**Table of calculated density, minimum direct gap, minimum optical phonon frequency and maximum zone-centre phonon frequency without LO shift: crystals of two elements**

Using the unnamed code with PBEsol, we calculated the density, minimum direct gap, minimum optical phonon frequency and maximum zone-centre phonon frequency without LO shift of 14 crystals of two elements. The table summarizes the values.

| crystal | structure | density (g/cm³) | minimum direct gap (eV) | min. optical phonon at Γ (cm⁻¹) | max. phonon at Γ, no LO shift (cm⁻¹) |
|---|---|---|---|---|---|
| SiGe | P6_3mc | 3.94 | 0.61 | 61.18 | 406 |
| CaF2 | Pnnm | 2.76 | 6.84 | 50.20 | 427 |
| Li2O | antifluorite | 2.07 | 5.34 | 443.51 | 535 |
| ZrO2 | P4_2/nmc | 6.15 | 4.12 | 114.69 | 640 |
| GaN | wurtzite | 6.11 | 1.88 | 136.43 | 678 |
| Ga2O3 | C2/m | 5.90 | 2.24 | 106.05 | 734 |
| TiO2 | Pbcn | 4.36 | 2.72 | 145.14 | 806 |
| Al2O3 | C2/m | 3.59 | 4.83 | 186.03 | 816 |
| SiC | P6_3mc | 3.22 | 3.24 | 188.47 | 907 |
| GeO2 | P4_12_12 | 3.89 | 3.38 | 69.49 | 909 |
| Ta2O5 | Pbam | 6.02 | 3.02 | 50.45 | 1008 |
| SiO2 | P4_12_12 | 2.25 | 5.57 | 36.37 | 1178 |
| SiO2 | C222_1 | 2.17 | 5.62 | 41.06 | 1234 |
| CO2 | P4_12_12 | 3.23 | 6.76 | 158.31 | 1246 |

The density and the minimum direct gap mostly move in opposite directions. A crystal with a higher density usually has a smaller minimum direct gap. One exception: ZrO2 has a higher density than SiGe (6.15 g/cm³ against 3.94 g/cm³), while the minimum direct gap of ZrO2 is larger (4.12 eV against 0.61 eV). Another exception is CaF2 compared with Li2O. The density of CaF2 is higher, at 2.76 g/cm³ versus 2.07 g/cm³, but its minimum direct gap (6.84 eV) is larger than that of Li2O (5.34 eV). SiGe and GeO2 have nearly the same density (3.94 g/cm³ and 3.89 g/cm³), yet their values of minimum direct gap differ clearly: 0.61 eV and 3.38 eV. The series CO2 3.23 g/cm³, SiO2 (P4_12_12) 2.25 g/cm³, GeO2 3.89 g/cm³ replaces one element by the next one down its group. The density does not change in a single direction along it. The mean density is 2.90 g/cm³ for the 4 crystals that contain silicon, and 4.41 g/cm³ for all the others.